## Calculated band gap and effective hole mass of crystals that contain bismuth

We calculated the band gap and effective hole mass of 7 crystals that contain bismuth with BLYP, using VASP, and the results are listed below. All structures used here were first relaxed with PBE.

| crystal | band gap (eV) | hole mass (mₑ) |
|---|---|---|
| BiSbAs2O10 (P-1) | 1.12 | 2.543 |
| GaIn2BiS6 (R3) | 1.10 | 0.765 |
| BiSbP2O10 (P-1) | 1.36 | 2.649 |
| Y2TaBiO7 (Imma) | 2.24 | 2.547 |
| BiSbAsPO10 (P1) | 1.23 | 2.446 |
| Y2NbBiO7 (Imma) | 2.18 | 2.520 |
| GaIn2BiSe6 (R3) | 0.67 | 0.595 |

If you compare pairs of crystals, the one with the larger effective hole mass mostly also has the larger band gap. Not every pair follows this. For BiSbAs2O10 the effective hole mass is 2.543 mₑ and the band gap is 1.12 eV. For BiSbAsPO10 they are 2.446 mₑ and 1.23 eV. So the larger effective hole mass here comes with the smaller band gap. BiSbAs2O10 and Y2TaBiO7 have nearly the same effective hole mass (2.543 mₑ and 2.547 mₑ), but their band gap differs clearly: 1.12 eV against 2.24 eV.